### Longitudinal speed of sound and Young's modulus of crystals that contain silicon

Below you'll find longitudinal speed of sound and Young's modulus for 9 crystals that contain silicon. These are calculated values. I used VASP 6.6.1 with PBE.

```
crystal	structure	longitudinal speed of sound (km/s)	Young's modulus (GPa)
HfSiO4	Cmmm	7.594	334.2
SiS2	I-42d	4.747	45.0
Si2As2O	Cmc2_1	4.487	66.6
Hf5SiN8	F-43m	6.112	277.0
SiGeSn2O8	Cmmm	7.622	280.0
Co3IrSi4	R3	6.423	253.7
PtSi	NiAs type	4.690	147.6
NbSi	Cmmm	6.487	197.5
Ti4Si3Ge	P2/m	6.466	146.5
```

SiS2 has the lowest Young's modulus here, 45.0 GPa. At the other end is HfSiO4, with 334.2 GPa. There is a rough trend. A higher longitudinal speed of sound mostly comes with a higher Young's modulus. It doesn't hold for every pair. NbSi has a longitudinal speed of sound of 6.487 km/s and Hf5SiN8 one of 6.112 km/s. Still, the Young's modulus of NbSi (197.5 GPa) is lower than that of Hf5SiN8 (277.0 GPa).